# Calculated distance to the site's neighbours and substitution energy, point defects in crystals that contain cadmium

This data set holds 15 point defects in crystals that contain cadmium with their distance to the site's neighbours and substitution energy, all calculated with PBE using the unnamed code.

```
crystal,crystal structure,defect,mean distance to neighbours (Å),substitution energy (eV)
Zn2In2CdO6,R3m,"Al-doped, cell of 44 atoms",1.832,-3.740
Zn2Cd2SiGeS8,C2/m,"Al-doped, cell of 56 atoms",2.465,-1.746
Cd2Hg2SeS3,R3m,"In-doped, cell of 32 atoms",2.583,-0.623
Ti2CdPb,Pmmm,"Al-doped, cell of 32 atoms",2.975,-0.524
Cd2Hg2Te3Se,R3m,"In-doped, cell of 32 atoms",2.873,-0.233
Zn2CdSb2P4,P-42m,"Cu-doped, cell of 36 atoms",2.552,0.625
Cd2TeSe,R3m,"I-doped, cell of 28 atoms",3.129,0.668
Zn5CdO6,P3m1,"Fe-doped, cell of 36 atoms",1.946,0.769
Cd3As2,P4_2/nmc,"Si-doped, cell of 40 atoms",2.594,1.232
CdHgTeS,P-4m2,"As-doped, cell of 32 atoms",2.615,1.254
Cd5Hg2Te6Se,Imm2,"Bi-doped, cell of 28 atoms",2.890,1.648
Mg3Cd3Se5S,P3m1,"P-doped, cell of 48 atoms",2.532,1.991
Cd3Hg2Se2S3,R3m,"P-doped, cell of 40 atoms",2.522,2.109
MgZnCd4Te6,Cm,"Sb-doped, cell of 36 atoms",3.095,2.152
BeCdTeSe,P3m1,"Bi-doped, cell of 36 atoms",2.452,2.881
```

No clear connection between the distance to the site's neighbours and the substitution energy appeared in these data. The substitution energy ranged from -3.740 eV for Al-doped Zn2In2CdO6 to 2.881 eV for Bi-doped BeCdTeSe.